# Shear modulus, Grüneisen parameter, Poisson's ratio and minimum optical phonon frequency for a set of crystals that contain mercury

The table below lists the shear modulus, Grüneisen parameter, Poisson's ratio and minimum optical phonon frequency of 8 crystals that contain mercury, as calculated with PET-OMAD-S in UPET.

| crystal | structure | shear modulus (GPa) | Grüneisen parameter at 300 K | Poisson's ratio | min. optical phonon at Γ (cm⁻¹) |
|---|---|---|---|---|---|
| CdHg2S3 | I-4m2 | 15.1 | 0.261 | 0.3828 | 24.24 |
| MgHgS2 | P3m1 | 14.8 | 0.429 | 0.3804 | 41.44 |
| BaHgO2 | R-3m | 12.9 | 0.780 | 0.3803 | 76.40 |
| ZrHg3 | Cu3Au type | 30.2 | 2.452 | 0.3654 | 58.37 |
| ZnHgSe2 | R3m | 19.6 | 0.446 | 0.3400 | 31.33 |
| Ag2HgI4 | P-42m | 5.0 | 0.393 | 0.3303 | 23.29 |
| Zr3Hg | Pm-3n | 54.4 | 1.647 | 0.2863 | 80.05 |
| Na2HgO2 | I4/mmm | 28.0 | 1.338 | 0.2417 | 112.59 |

The highest shear modulus in the table belongs to Zr3Hg (54.4 GPa), the lowest to Ag2HgI4 (5.0 GPa). In most cases, the crystals whose shear modulus is higher are also those whose Grüneisen parameter is larger. The tendency does not hold in every case. Compare CdHg2S3 and BaHgO2: the former has the higher shear modulus (15.1 GPa against 12.9 GPa), but its Grüneisen parameter is smaller (0.261 against 0.780).